# Electronic permittivity and Debye temperature for a set of crystals that contain germanium

The data set covers 12 crystals that contain germanium. For each of them the table gives the electronic permittivity and Debye temperature, calculated with PBEsol in the unnamed plane-wave code.

```
crystal,structure,electronic relative permittivity,elastic Debye temperature (K)
Si2GeSnO8,P1,2.7,325
SrAlGaGe2O8,P3,2.9,344
Zr2Si3GeO12,P2,2.9,377
SrGa2Ge2O8,P-3,3.1,359
Sr2HfGeO6,Fm-3m,4.4,559
Si3Ge2SnN8,Pm,5.0,596
ZrGeO4,Pmn2_1,5.0,642
Li4Cd2GeSnS8,Pm,5.1,257
Ge3N4,I-43d,5.8,616
ZrGePb2O6,Amm2,6.0,313
Ge5SnN8,I-4,6.2,545
Ge3SnSe2S6,P1,6.5,194
```

I find the highest Debye temperature for ZrGeO4 (642 K) and the lowest Debye temperature for Ge3SnSe2S6 (194 K). The electronic permittivity and the Debye temperature do not follow each other in any clear way here. Averaged over the 3 crystals that contain nitrogen, the Debye temperature is 586 K. For the rest it is 374 K.